Below are 10 films that contain cobalt with their surface energy and mean nearest-neighbour distance. All values are calculated, with PET-OMat-S in UPET 0.3.1.

| crystal | crystal structure | film | surface energy (J/m²) | mean nearest-neighbour distance (Å) |
|---|---|---|---|---|
| FeCo(010) | P2_1/m | 9.9 Å | 2.3 | 2.40 |
| CoNi2Si6(11-20) | P-3m1 | 5.6 Å | 1.4 | 2.31 |
| Al2CoRu(110) | Heusler | 8.3 Å | 2.2 | 2.51 |
| CoWP(010) | Pnma | 7.5 Å | 2.4 | 2.29 |
| Co3Ni2Ru(11-20) | P3m1 | 7.6 Å | 2.5 | 2.41 |
| CoNiSi2(010) | Pmc2_1 | 11.7 Å | 2.9 | 2.26 |
| NaCoO2(11-20) | P6_3/mmc | 7.3 Å | 1.0 | 1.98 |
| CoPd(100) | C2/m | 13.1 Å | 1.5 | 2.49 |
| CoAg(11-20) | R-3m | 9.5 Å | 1.0 | 2.52 |
| CoSi2(111) | fluorite | 15.5 Å | 1.3 | 2.31 |

The mean nearest-neighbour distance ranges from 1.98 Å for NaCoO2(11-20) to 2.52 Å for CoAg(11-20). The mean nearest-neighbour distance and the surface energy do not appear to be related in any clear way here. A similar mean nearest-neighbour distance does not mean a similar surface energy here: Al2CoRu(110) (2.51 Å) and CoAg(11-20) (2.52 Å) have a surface energy of 2.2 J/m² and 1.0 J/m².